Calculations with r2SCAN+rVV10 in VASP 6.6.1 provided the band gap and effective hole mass of the 6 crystals of space group C2 listed here. The geometries were taken from an earlier relaxation with PBE. Mean atomic masses are obtained from the chemical formula, not from the calculations.

| crystal | band gap (eV) | mean atomic mass (u) | hole mass (mₑ) |
|---|---|---|---|
| Na2AlGaSi4O12 | 5.319 | 22.35 | 4.8 |
| CdSi2SnO7 | 3.146 | 36.30 | 1.8 |
| SiGeSn2S8 | 2.009 | 49.55 | 1.0 |
| SiSn3S8 | 1.975 | 53.39 | 1.1 |
| SiGe2SnS8 | 1.954 | 45.71 | 0.9 |
| Cd4P6ICl | 1.389 | 66.49 | 0.5 |

The effective hole mass and the band gap tend to rise together: a larger effective hole mass usually comes with a larger band gap. SiSn3S8 and SiGeSn2S8 run against this tendency. The effective hole mass is 1.1 mₑ for SiSn3S8 and 1.0 mₑ for SiGeSn2S8, but the band gap of SiSn3S8, 1.975 eV, is smaller than that of SiGeSn2S8, 2.009 eV. Of the crystals listed, Na2AlGaSi4O12 has the largest band gap (5.319 eV) and Cd4P6ICl the smallest (1.389 eV).